## Minimum direct gaps for a set of crystals of two elements

This table lists the minimum direct gaps of 10 crystals of two elements, which I calculated with PBEsol in VASP 6.6.1. The structures used here had already been relaxed with PBE. Unlike the other columns, the mean atomic mass needs no calculation beyond the formula.

```
crystal          minimum direct gap (eV)  mean atomic mass (u)
ZrO2 (Pca2_1)                        3.9                  41.1
Na2S (Pnma)                          2.1                  26.0
LuF3 (P-3m1)                         7.3                  58.0
In2O3 (Ia-3)                         0.9                  55.5
HfO2 (fluorite)                      3.6                  70.2
TiO2 (C222_1)                        3.2                  26.6
CdSe (wurtzite)                      0.4                  95.7
TiS2 (Pca2_1)                        0.5                  37.3
GeC (R-3m)                           1.5                  42.3
Cu2O (Pn-3m)                         0.4                  47.7
```

I could not find a clear link between the minimum direct gap and the mean atomic mass in these data.